Calculated change in volume per atom and distance to the site's neighbours of point defects in crystals that contain tin

In this exercise we work with 15 point defects in crystals that contain tin, whose change in volume per atom and distance to the site's neighbours were computed at the r2SCAN level in VASP 6.6.1.

```
crystal,crystal structure,defect,change in volume (%),mean distance to neighbours (Å)
GeSn,P3m1,"6.25% In, +1% biaxial strain in the (0001) plane",0.300,2.727
TiSnPb2O6,R3m,"Bi-doped, cell of 30 atoms",1.824,2.212
MgSnN2,R3m,"S-doped, cell of 28 atoms",4.236,2.420
YSn3,Cu3Au type,25% Hf,-1.896,3.238
Si7SnC8,Cm,"N-doped, cell of 32 atoms",-0.433,1.950
Cu3Au3Sn5Bi,P3m1,16.7% Ag,0.097,2.885
ZnHgSn2Sb4,I-4,"In-doped, cell of 32 atoms",-0.312,2.829
Cu3Sn,P6_3/mmc,"Cd-doped, cell of 24 atoms",-0.526,2.738
YAuSn,P6_3mc,25% Cd,1.283,2.989
Si3Sn2,C2/m,25% In,-0.132,2.665
La2SnS5,Pbam,"Ga-doped, cell of 32 atoms",-1.269,2.529
Si7Sn,P-43m,"In-doped, cell of 32 atoms",1.784,2.565
BaAg2SnS4,I222,"Fe-doped, cell of 32 atoms",-2.933,2.288
BaSnP2O8,C2/m,25% Si,1.549,1.619
ZnSnO3,R3c,"Al-doped, cell of 40 atoms",-2.179,1.958
```

Comparing change in volume per atom with distance to the site's neighbours row by row, no consistent pattern appears. At the top of the range stands YSn3 with 25% Hf, with a distance to the site's neighbours of 3.238 Å. At the bottom stands BaSnP2O8 with 25% Si, with 1.619 Å.